Computed band gaps for crystals of space group P3m1

For this table we took 11 crystals of space group P3m1 and ran PBEsol+D3 calculations in GPAW to get their band gaps. Before any of this, the crystal structures had been relaxed with r2SCAN+D3(BJ). Unlike the other columns, the mean atomic mass needed no calculation, since the formula fixed it.

```
crystal,band gap (eV),mean atomic mass (u)
Ga8P3N5,0.0,45
B8P3N5,0.0,16
Zn2PCl,0.0,49
Zn2PBr,0.0,60
GaIn3Te2S2,0.3,92
GaInSe2,0.4,86
In8Se5S3,0.5,88
Al2B4PN5,0.6,17
Zn2PI,0.7,72
Ga4Se3S,0.9,68
Al8Se5S3,1.1,44
```

We looked for a link between mean atomic mass and band gap and, for these crystals, did not find a clear one. When we split the table, the 4 crystals that contain selenium averaged a band gap of 0.7 eV and the rest one of 0.2 eV.

With PBEsol+D3, calculated band gaps usually come out smaller than the measured values.